Below are maximum zone-centre phonon frequency without LO shift, density of states near the Fermi level and density for 6 crystals that contain silver. Every value comes from PBEsol calculations done in the unnamed code.

| crystal | structure | max. phonon at Γ, no LO shift (cm⁻¹) | DOS within 0.2 eV of the Fermi level (states/eV per atom) | density (g/cm³) |
|---|---|---|---|---|
| ZnAgPt2 | P4/mmm | 211.09 | 0.5 | 15.7 |
| TaAlAgRu | I-4m2 | 280.89 | 0.9 | 11.2 |
| InCu2Ag | F-43m | 176.34 | 0.3 | 9.6 |
| AlCuAg2 | Pmm2 | 271.52 | 0.3 | 8.5 |
| TiIn2Ag | P3m1 | 224.09 | 0.7 | 7.9 |
| InAg4 | P-6m2 | 178.62 | 0.2 | 10.1 |

As a rule, though with exceptions, the density of states near the Fermi level is higher in crystals whose maximum zone-centre phonon frequency without LO shift is higher. Not every pair follows the tendency. The maximum zone-centre phonon frequency without LO shift of AlCuAg2 is higher than that of ZnAgPt2 (271.52 cm⁻¹ versus 211.09 cm⁻¹), while its density of states near the Fermi level of 0.3 states/eV per atom is lower than the 0.5 states/eV per atom of ZnAgPt2. Those that contain indium, 3 in number, average a maximum zone-centre phonon frequency without LO shift of 193.02 cm⁻¹. For the other crystals the mean is 254.50 cm⁻¹.